Below are minimum direct gaps of 8 crystals that contain lead. The values come from LDA calculations run in GPAW 26.7.0. Structures were relaxed beforehand with PBEsol. Mean atomic mass follows directly from composition and needs no calculation.

| crystal | mean atomic mass (u) | minimum direct gap (eV) |
|---|---|---|
| SrHf2PbO6 (Fm-3m) | 74.78 | 3.10 |
| ZrTi2Pb3O9 (Pm) | 63.50 | 2.19 |
| TiSnPb2O6 (Pmm2) | 67.70 | 2.11 |
| SnPbO3 (P4mm) | 74.78 | 2.09 |
| Ti2SnPb3O9 (P4/mmm) | 65.34 | 1.69 |
| SrSn2PbO6 (Fm-3m) | 62.82 | 1.33 |
| Cu4PbP10 (R3m) | 51.41 | 0.89 |
| Cs2Pb2H3Br3 (Pmm2) | 92.30 | 0.87 |

Minimum direct gap ranges from 0.87 eV for Cs2Pb2H3Br3 to 3.10 eV for SrHf2PbO6. In this set, mean atomic mass does not follow minimum direct gap in any clear way.